Computed formation energy, mean nearest-neighbour distance and density of crystals of space group P4/mmm that contain carbon

The table below lists the formation energy, mean nearest-neighbour distance and density of 10 crystals of space group P4/mmm that contain carbon. All values were calculated with PBEsol in VASP.

```
crystal,formation energy (eV/atom),mean nearest-neighbour distance (Å),density (g/cm³)
Zn2Fe6SeC,0.4652,2.1086,7.0
Ti6AlGaC2,-0.6654,2.2342,4.8
Re6SiGeC2,0.4915,2.1831,15.6
ZrSiCN,-0.4648,2.1605,5.5
Mn6ZnAlC2,-0.1518,2.0403,6.9
NbCrC2,-0.1571,2.1373,7.1
NbWC2,-0.2344,2.1924,11.8
ZrVC2,-0.5051,2.1897,6.4
Ti2Fe4SnC,0.1361,2.4187,8.2
Co6GeSnC2,-0.0681,2.0184,9.0
```

As a rule, crystals with a higher formation energy also have a higher density, though the tendency is not strict. Compare Zn2Fe6SeC with NbWC2: the formation energy of Zn2Fe6SeC is higher (0.4652 eV/atom against −0.2344 eV/atom), while its density is lower (7.0 g/cm³ against 11.8 g/cm³). This runs against the tendency.